# Calculated density of states near the Fermi level, volume per atom and density for crystals that contain vanadium

This table covers 14 crystals that contain vanadium. Listed are density of states near the Fermi level, volume per atom and density, calculated at the r2SCAN level with VASP 6.6.1. Mean atomic mass is taken from the formula and is not an output of the calculations.

```json
[
  {"crystal": "Hf2TaVSi4", "structure": "Pmmm", "DOS within 0.2 eV of the Fermi level (states/eV per atom)": 0.5, "mean atomic mass (u)": 87.7, "volume per atom (Å³)": 15.745, "density (g/cm³)": 9.24},
  {"crystal": "HfVW2Si4", "structure": "Pmm2", "DOS within 0.2 eV of the Fermi level (states/eV per atom)": 0.5, "mean atomic mass (u)": 88.7, "volume per atom (Å³)": 15.095, "density (g/cm³)": 9.76},
  {"crystal": "VWGe4", "structure": "C2/m", "DOS within 0.2 eV of the Fermi level (states/eV per atom)": 0.4, "mean atomic mass (u)": 87.6, "volume per atom (Å³)": 14.765, "density (g/cm³)": 9.85},
  {"crystal": "Ti2VSi3", "structure": "Amm2", "DOS within 0.2 eV of the Fermi level (states/eV per atom)": 0.6, "mean atomic mass (u)": 38.5, "volume per atom (Å³)": 13.884, "density (g/cm³)": 4.60},
  {"crystal": "VNiP", "structure": "half-Heusler", "DOS within 0.2 eV of the Fermi level (states/eV per atom)": 0.6, "mean atomic mass (u)": 46.9, "volume per atom (Å³)": 13.303, "density (g/cm³)": 5.85},
  {"crystal": "VW2Si6", "structure": "Immm", "DOS within 0.2 eV of the Fermi level (states/eV per atom)": 0.3, "mean atomic mass (u)": 65.2, "volume per atom (Å³)": 13.150, "density (g/cm³)": 8.24},
  {"crystal": "VWN", "structure": "P4/nmm", "DOS within 0.2 eV of the Fermi level (states/eV per atom)": 0.4, "mean atomic mass (u)": 82.9, "volume per atom (Å³)": 11.055, "density (g/cm³)": 12.46},
  {"crystal": "Ta4VCN4", "structure": "Cm", "DOS within 0.2 eV of the Fermi level (states/eV per atom)": 0.4, "mean atomic mass (u)": 84.3, "volume per atom (Å³)": 10.551, "density (g/cm³)": 13.26},
  {"crystal": "VCo3", "structure": "Cu3Au type", "DOS within 0.2 eV of the Fermi level (states/eV per atom)": 0.7, "mean atomic mass (u)": 56.9, "volume per atom (Å³)": 10.509, "density (g/cm³)": 9.00},
  {"crystal": "Nb3VC2N2", "structure": "R3m", "DOS within 0.2 eV of the Fermi level (states/eV per atom)": 0.5, "mean atomic mass (u)": 47.7, "volume per atom (Å³)": 10.485, "density (g/cm³)": 7.56},
  {"crystal": "V2H", "structure": "C222", "DOS within 0.2 eV of the Fermi level (states/eV per atom)": 0.6, "mean atomic mass (u)": 34.3, "volume per atom (Å³)": 9.717, "density (g/cm³)": 5.86},
  {"crystal": "TaV2CN2", "structure": "Amm2", "DOS within 0.2 eV of the Fermi level (states/eV per atom)": 0.6, "mean atomic mass (u)": 53.8, "volume per atom (Å³)": 9.572, "density (g/cm³)": 9.33},
  {"crystal": "Ti3V2C2N3", "structure": "R3m", "DOS within 0.2 eV of the Fermi level (states/eV per atom)": 0.4, "mean atomic mass (u)": 31.2, "volume per atom (Å³)": 9.347, "density (g/cm³)": 5.53},
  {"crystal": "VRuCN", "structure": "P3m1", "DOS within 0.2 eV of the Fermi level (states/eV per atom)": 0.5, "mean atomic mass (u)": 44.5, "volume per atom (Å³)": 9.305, "density (g/cm³)": 7.94}
]
```

Of all entries, Hf2TaVSi4 shows the largest volume per atom and VRuCN the smallest: 15.745 Å³ against 9.305 Å³. Mean atomic mass generally follows volume per atom: crystals whose volume per atom is larger mostly have a higher mean atomic mass. Ti2VSi3 and VCo3 do not fit this pattern. Volume per atom is larger for Ti2VSi3 (13.884 Å³ against 10.509 Å³), while its mean atomic mass is lower (38.5 u against 56.9 u). VNiP and Ta4VCN4 also break the tendency. VNiP has the larger volume per atom of the two, 13.303 Å³ against 10.551 Å³, but its mean atomic mass of 46.9 u is lower than the 84.3 u of Ta4VCN4.